Comparing crystals that contain iron by formation energy and net spin moment per atom outside the frozen 4f shells

What follows is a set of 12 crystals that contain iron, with the formation energy and net spin moment per atom outside the frozen 4f shells of each worked out by calculation with PBE in VASP.

```
crystal                formation energy (eV/atom)  net moment per atom, without frozen 4f (μB)
Tb3Fe2Si3 (Cmcm)                           −0.646                                         0.00
DyFe4B4 (P4_2/n)                           −0.489                                         0.09
PrEr3Fe14Si6 (P6/mmm)                      −0.399                                         0.30
HoGaFe (Pnma)                              −0.317                                         0.00
Tm12In2Fe3 (I4/mmm)                        −0.191                                         0.01
Tb2FeHg8 (P4/mmm)                          −0.135                                         0.19
TmFe5Ge (Pnma)                             −0.127                                         1.29
TbHf3Zn11Fe (P4mm)                         −0.120                                         0.12
Tm2Y2Fe13B4 (Cmmm)                         −0.029                                         1.19
NdFe10Re2 (Immm)                            0.003                                         1.49
SmZn2Fe9 (P6_3/mmc)                         0.081                                         1.54
DyTmFe6 (P6_3/mmc)                          0.172                                         1.69
```

DyTmFe6 has the highest formation energy in the table, 0.172 eV/atom, and Tb3Fe2Si3 the lowest formation energy, −0.646 eV/atom. Where the formation energy is higher, the net spin moment per atom outside the frozen 4f shells is usually larger as well. The trend is not without exceptions. The formation energy of HoGaFe is higher than that of DyFe4B4, −0.317 eV/atom compared with −0.489 eV/atom, but the net spin moment per atom outside the frozen 4f shells of HoGaFe is smaller: 0.00 μB against 0.09 μB. If the table is split in two, the 4 crystals that contain thulium average −0.044 eV/atom in formation energy, while the remaining ones average −0.253 eV/atom.